The following table gives calculated values of gap between filled and empty levels and outward shift of the neighbours for 18 point defects in crystals that contain selenium. The calculations were carried out in the unnamed code at the rVV10 level.

| crystal | crystal structure | defect | gap between filled and empty levels (eV) | mean outward shift of neighbours (Å) |
|---|---|---|---|---|
| WMoSe2S2 | Pm | S-on-Se antisite (site 4 of 4), cell of 24 atoms | 0.74 | -0.02 |
| GeSnSeS | Pm | S-on-Se antisite (next to 2 Ge and 1 Sn), cell of 32 atoms | 0.73 | -0.09 |
| WMoTe2Se2 | P-6m2 | W-on-Mo antisite, cell of 24 atoms | 0.65 | 0.00 |
| Ge4Te2SeS | Pm | Te-on-Se antisite, cell of 32 atoms | 0.63 | 0.15 |
| GeSnTeSe | Pm | Ge-on-Sn antisite (next to 2 Se and 1 Te), cell of 32 atoms | 0.56 | -0.09 |
| W3MoTeSe7 | Cm | Se vacancy (site 5 of 7), cell of 23 atoms | 0.46 | -0.09 |
| WMoSe4 | Pmma | Se vacancy (next to 1 Mo and 2 W), cell of 23 atoms | 0.46 | -0.07 |
| Hf5Se9S | P3m1 | Se-on-S antisite, cell of 60 atoms | 0.43 | 0.04 |
| AlGa7Se5S3 | P3m1 | S vacancy (site 2 of 3), cell of 47 atoms | 0.30 | -0.25 |
| In8TeSe6S | P3m1 | S-on-Se antisite (site 4 of 6), cell of 48 atoms | 0.02 | -0.06 |
| W4Te3Se5 | Pm | W-on-Se antisite (site 2 of 5), cell of 24 atoms | 0.00 | -0.18 |
| Mo2Te3Se | P3m1 | Te vacancy (site 2 of 3), cell of 23 atoms | 0.00 | -0.05 |
| Ge2SnPbSe4 | Pm | Pb vacancy, cell of 31 atoms | 0.00 | -0.09 |
| WSe2 | P6_3/mmc | W-on-Se antisite, cell of 24 atoms | 0.00 | -0.15 |
| ZrSnSe2S2 | P3m1 | Sn-on-Se antisite (next to 3 Sn), cell of 24 atoms | 0.00 | 0.05 |
| PbAs2Te2Se2 | R-3m | As-on-Pb antisite, cell of 28 atoms | 0.00 | -0.15 |
| Mo2Te2SeS | Cm | Te vacancy (site 4 of 4), cell of 23 atoms | 0.00 | -0.05 |
| Mo2TeSeS2 | P3m1 | Mo vacancy (site 4 of 4), cell of 35 atoms | 0.00 | 0.06 |

At the upper end of the outward shift of the neighbours values stands the Te-on-Se antisite in Ge4Te2SeS with 0.15 Å, and at the lower end stands the S vacancy in AlGa7Se5S3 with -0.25 Å. Across this table, the gap between filled and empty levels and the outward shift of the neighbours show no clear relation to each other.